The table lists density of states near the Fermi level and volume per atom for 9 crystals of four elements, calculated with PBE in Quantum ESPRESSO. The mean atomic mass follows directly from the formula and is not a calculated value.

```
crystal             DOS within 0.2 eV of the Fermi level (states/eV per atom)  volume per atom (Å³)  mean atomic mass (u)
CdPbTeS (P4/mmm)                                                          0.1                 28.64                119.82
CdAu2Pt2Ge (P-6m2)                                                        0.4                 17.38                161.52
MgHf2IN3 (P4/mmm)                                                         0.2                 15.28                 78.60
YFe2ReSi2 (Cmmm)                                                          0.8                 14.97                 73.83
CoPdSeO (R3m)                                                             0.7                 14.45                 65.08
CoPd2PtSi4 (Pm)                                                           0.3                 14.28                 72.40
CrAlW2N2 (P4mm)                                                           0.6                 11.51                 79.11
Hf2Ti2CN3 (R3m)                                                           0.4                 10.90                 63.34
CoCuGe2O6 (R3)                                                            0.6                 10.18                 36.37
```

Where the mean atomic mass is higher, the volume per atom is larger in most cases. The comparison between CrAlW2N2 and YFe2ReSi2 breaks the pattern. The mean atomic mass is 79.11 u for CrAlW2N2 and 73.83 u for YFe2ReSi2, but the volume per atom of CrAlW2N2, 11.51 Å³, is smaller than the 14.97 Å³ found for YFe2ReSi2. Of all entries, CdPbTeS has the largest volume per atom at 28.64 Å³, while CoCuGe2O6 has the smallest at 10.18 Å³.